The following table reports calculated values of the maximum gap near the Fermi level and change in volume per atom for 15 point defects in crystals that contain magnesium, obtained at the r2SCAN level in VASP.

\begin{tabular}{lrrrr}
\hline
crystal & crystal structure & defect & max. gap near the Fermi level (eV) & change in volume (\%) \\
\hline
MgO2 & Pa-3 & Lu-doped, cell of 48 atoms & 3.21 & 2.571 \\
MgTe & wurtzite & 4.17\% Be & 3.14 & -1.653 \\
MgZnO2 & Pmmn & 25\% Na & 2.73 & 1.805 \\
MgS & wurtzite & 6.25\% As & 2.44 & 1.296 \\
SrMg2N2 & P-3m1 & S-doped, cell of 30 atoms & 2.31 & 4.149 \\
Mg3ZnO4 & P3m1 & In-doped, cell of 32 atoms & 2.30 & 2.848 \\
MgSe & rock salt & Sb-doped, cell of 32 atoms & 1.70 & 2.007 \\
Mg2C3 & Pnnm & Ba-doped, cell of 30 atoms & 1.64 & 6.432 \\
NaMgSb & P4/nmm & Li-doped, cell of 24 atoms & 1.48 & -1.285 \\
MgZn2CdS4 & P3m1 & 25\% P & 1.00 & -0.637 \\
Mg2ZnCdS2O2 & Pm & 12.5\% N & 0.92 & 0.545 \\
Li2Mg2BiAs & P-4m2 & 12.5\% Sn & 0.81 & -0.398 \\
Mg3P2 & Pn-3m & 12.5\% Se & 0.80 & 1.348 \\
MgHgSe2 & R3m & Br-doped, cell of 28 atoms & 0.51 & 2.429 \\
Mg2Si & antifluorite & Sn-doped, cell of 48 atoms & 0.38 & 1.286 \\
\hline
\end{tabular}

The largest change in volume per atom in the set belongs to Ba-doped Mg2C3 (6.432 %), and the smallest to MgTe with 4.17% Be (-1.653 %). Across the table, the change in volume per atom and the maximum gap near the Fermi level appear largely unrelated.